### Calculated Poisson's ratio, lattice parameter a and elastic constant C11 of crystals of the Cu3Au type

Each row holds one of 7 crystals of the Cu3Au type, together with its Poisson's ratio, lattice parameter a and elastic constant C11. The values come from optB86b-vdW calculations run in VASP.

| crystal | Poisson's ratio | a (Å) | C11 (GPa) |
|---|---|---|---|
| FePt3 | 0.34 | 3.89 | 318.9 |
| ScIn3 | 0.32 | 4.49 | 95.1 |
| ThSn3 | 0.31 | 4.73 | 101.2 |
| ScSi3 | 0.30 | 3.96 | 132.2 |
| FeNi3 | 0.29 | 3.51 | 294.9 |
| ScGa3 | 0.28 | 4.08 | 135.9 |
| ScAl3 | 0.19 | 4.09 | 179.6 |

Across the table, a smaller lattice parameter a is mostly found in crystals whose elastic constant C11 is higher. For ScAl3 and ScSi3 the tendency is reversed: elastic constant C11 179.6 GPa against 132.2 GPa, lattice parameter a 4.09 Å against 3.96 Å, so ScAl3 has the higher elastic constant C11 but the larger lattice parameter a. Of the entries, 4 contain scandium. Their mean elastic constant C11 is 135.7 GPa, while the remaining crystals average 238.3 GPa.